What follows is a table of 11 crystals of space group Cmcm. For each, the Debye temperature, bulk modulus and Young's modulus come from calculations with PET-OMAD-S, carried out in UPET.

```
crystal	elastic Debye temperature (K)	bulk modulus (GPa)	Young's modulus (GPa)
TiSi	606.1	143.60	217.02
K2AgP	220.6	23.50	33.57
Pt6Si2Ge	260.1	208.59	158.01
MgSO4	612.9	69.81	124.73
BaGe2Sn	191.7	35.79	47.59
ZrSi	498.6	133.29	215.54
NbB	684.5	227.43	401.64
CaGa	296.6	36.67	61.67
ZrSi2	561.1	126.43	225.44
Hf3AlC	343.1	129.03	198.96
SrPd	201.1	41.69	51.43
```

Crystals with a higher bulk modulus tend to have a higher Young's modulus as well. One exception is Pt6Si2Ge. Its bulk modulus of 208.59 GPa is higher than the 126.43 GPa of ZrSi2, but its Young's modulus, at 158.01 GPa, is lower than that of ZrSi2, at 225.44 GPa. On average, the bulk modulus is 152.98 GPa for the 4 crystals that contain silicon and 80.56 GPa for the remaining ones.